### Computed elastic constant C44 and formation energy for a set of crystals that contain germanium

Using the unnamed code with r2SCAN+rVV10, we calculated the elastic constant C44 and formation energy of 11 crystals that contain germanium. The table summarizes the values.

```json
[
  {"crystal": "Sr2HfGeO6", "structure": "Fm-3m", "C44 (GPa)": 114.32, "formation energy (eV/atom)": -3.157},
  {"crystal": "MgGeO3", "structure": "R-3", "C44 (GPa)": 94.90, "formation energy (eV/atom)": -2.409},
  {"crystal": "MgZnGe2O6", "structure": "R3", "C44 (GPa)": 65.35, "formation energy (eV/atom)": -2.119},
  {"crystal": "Sc4GeTe7", "structure": "P-3m1", "C44 (GPa)": 14.32, "formation energy (eV/atom)": -1.156},
  {"crystal": "ScInGe2S5", "structure": "P3m1", "C44 (GPa)": 8.00, "formation energy (eV/atom)": -0.923},
  {"crystal": "SiGeS4", "structure": "P-4m2", "C44 (GPa)": 12.46, "formation energy (eV/atom)": -0.606},
  {"crystal": "InGe2BiS5", "structure": "P3m1", "C44 (GPa)": 16.31, "formation energy (eV/atom)": -0.445},
  {"crystal": "InGe2SbS5", "structure": "P3m1", "C44 (GPa)": 18.82, "formation energy (eV/atom)": -0.410},
  {"crystal": "GeSn2Se2S", "structure": "P3m1", "C44 (GPa)": 30.53, "formation energy (eV/atom)": -0.361},
  {"crystal": "Ge2SeS", "structure": "R-3m", "C44 (GPa)": 72.33, "formation energy (eV/atom)": -0.195},
  {"crystal": "SiGe", "structure": "zinc blende", "C44 (GPa)": 77.14, "formation energy (eV/atom)": 0.013}
]
```

The highest elastic constant C44 in the table belongs to Sr2HfGeO6 (114.32 GPa), and the lowest belongs to ScInGe2S5 (8.00 GPa). Knowing the formation energy of a crystal in this table says little about its elastic constant C44. Splitting the table by whether the crystals contain oxygen gives 3 crystals with a mean elastic constant C44 of 91.52 GPa, and a mean of 31.24 GPa for the rest.